# Calculated degree of spin polarisation near the Fermi level, maximum atomic spin moment and density of crystals that contain manganese

Each row of the table belongs to one of 7 crystals that contain manganese and gives degree of spin polarisation near the Fermi level, maximum atomic spin moment and density, calculated with PBEsol in VASP.

| crystal | structure | degree of spin polarisation (%) | max. spin moment of an atom (μB) | density (g/cm³) |
|---|---|---|---|---|
| NdMnO3 | cubic perovskite | 86 | 3.08 | 7.55 |
| MnZnO2 | P3m1 | 79 | 4.33 | 5.06 |
| MnCoAs4 | P2/m | 59 | 0.62 | 7.63 |
| MnHgTeSe | P3m1 | 30 | 4.28 | 6.59 |
| Mn5FeGe2 | Amm2 | 23 | 1.61 | 8.61 |
| CaMnFeBi2 | I-4m2 | 19 | 2.93 | 8.51 |
| Mn3Co3Pd | R3 | 12 | 0.70 | 9.84 |

In most cases, the density is lower where the maximum atomic spin moment is larger. Compare Mn5FeGe2 with MnCoAs4: Mn5FeGe2 has the larger maximum atomic spin moment, 1.61 μB against 0.62 μB, and still its density (8.61 g/cm³) is higher than that of MnCoAs4 (7.63 g/cm³).